Calculated volume per atom and Debye temperature of crystals of four elements

This table covers 18 crystals of four elements. For each, it gives the volume per atom and Debye temperature, calculated with GFN1-xTB in tblite 0.8.0.

| crystal | structure | volume per atom (Å³) | elastic Debye temperature (K) |
|---|---|---|---|
| Zr2HfWS8 | C2/m | 22.789 | 187 |
| Al2Ga5SbAs6 | R3m | 24.018 | 241 |
| GaIn3AsN3 | Amm2 | 18.108 | 256 |
| Si2Ge4SnPb | Cm | 26.187 | 259 |
| AlGa4InAs6 | P3m1 | 23.708 | 261 |
| Ga2InBAs4 | P3m1 | 21.559 | 265 |
| Ga3SbAs2P2 | Cm | 21.980 | 291 |
| Al10GaInAs12 | Amm2 | 22.146 | 291 |
| Ga4In2As3P3 | Cm | 23.762 | 294 |
| AlGaIn2P4 | Pmm2 | 23.840 | 318 |
| Al2GaAs2P | Cm | 22.084 | 345 |
| Al5GaAs4P2 | Cm | 21.759 | 353 |
| Al2Ga2AsP3 | Fmm2 | 22.016 | 379 |
| Al2Ga2BP5 | R3m | 19.992 | 441 |
| Si5GeSnC3 | Cm | 15.558 | 485 |
| Si4GePbN8 | I-4 | 11.649 | 571 |
| Si3Ge5Sn2C10 | C2 | 12.183 | 635 |
| Si3GeSnC5 | C222_1 | 11.848 | 718 |

For volume per atom, Si2Ge4SnPb stands at the top with 26.187 Å³. Si4GePbN8 stands at the bottom with 11.649 Å³. A trend links the two properties. When the volume per atom is larger, the Debye temperature is usually lower. An exception is AlGaIn2P4. Its volume per atom of 23.840 Å³ is larger than the 18.108 Å³ of GaIn3AsN3. Its Debye temperature of 318 K is higher than the 256 K of GaIn3AsN3. Al2GaAs2P and Ga2InBAs4 form another counterexample. The volume per atom of Al2GaAs2P is larger (22.084 Å³ against 21.559 Å³), while its Debye temperature is higher (345 K against 265 K).